Below are the Debye temperature and mean nearest-neighbour distance of 10 crystals with the zinc-blende structure, all calculated with LDA using GPAW 26.7.0.

```
crystal  elastic Debye temperature (K)  mean nearest-neighbour distance (Å)
BAs                                691                               2.0521
BeTe                               338                               2.4056
GaAs                               338                               2.4389
AgCl                                61                               2.5024
InP                                302                               2.5183
CdSe                               189                               2.5974
GaSb                               264                               2.6192
HgSe                               146                               2.6292
InSb                               200                               2.7826
HgTe                               141                               2.7847
```

- The mean nearest-neighbour distance is largest for HgTe (2.7847 Å) and smallest for BAs (2.0521 Å).
- The Debye temperature and the mean nearest-neighbour distance tend to move in opposite directions in this set.
- InSb does not follow this: its Debye temperature is higher than that of AgCl (200 K against 61 K), yet its mean nearest-neighbour distance is larger (2.7826 Å against 2.5024 Å).